Calculated density and bulk modulus of crystals of three elements

Each row gives one of 17 crystals of three elements. The columns hold the density and bulk modulus, as calculated with EAM in LAMMPS.

| crystal | density (g/cm³) | bulk modulus (GPa) |
|---|---|---|
| Ti7CoCu8 (Pmm2) | 6.481 | 105.7 |
| Ti2Co3Ag (R-3m) | 7.282 | 145.8 |
| Fe2CoNi (I4/mmm) | 8.374 | 140.0 |
| Fe3Co3Ni2 (Pmmm) | 8.506 | 151.3 |
| FeCoNi (I4mm) | 8.570 | 155.1 |
| FeCo2Ni (Pmm2) | 8.649 | 163.9 |
| CoNi2Cu (R3m) | 8.918 | 162.0 |
| Al2Co5Pt (R-3m) | 9.192 | 186.1 |
| Co2Ni2Pd (R-3m) | 9.492 | 171.6 |
| Fe2Ni9Pt (P-3m1) | 10.440 | 181.8 |
| TaCoCu (Cmcm) | 12.768 | 174.0 |
| Ta2CoMo (Heusler) | 13.559 | 173.2 |
| NiPdPt (P3m1) | 14.694 | 213.2 |
| Ta8CoNi3 (P422) | 15.019 | 163.8 |
| TaW2Mo (Pmmm) | 16.441 | 262.4 |
| CoNi2Pt3 (P4/mmm) | 16.596 | 220.5 |
| AgAu5Pt6 (I4mm) | 19.556 | 188.6 |

In this table, the bulk modulus tends to be higher where the density is higher. Ta8CoNi3 has a higher density than Al2Co5Pt, at 15.019 g/cm³ against 9.192 g/cm³. Yet its bulk modulus is lower, at 163.8 GPa against 186.1 GPa. AgAu5Pt6 has the highest density in the table, at 19.556 g/cm³. Ti7CoCu8 has the lowest, at 6.481 g/cm³.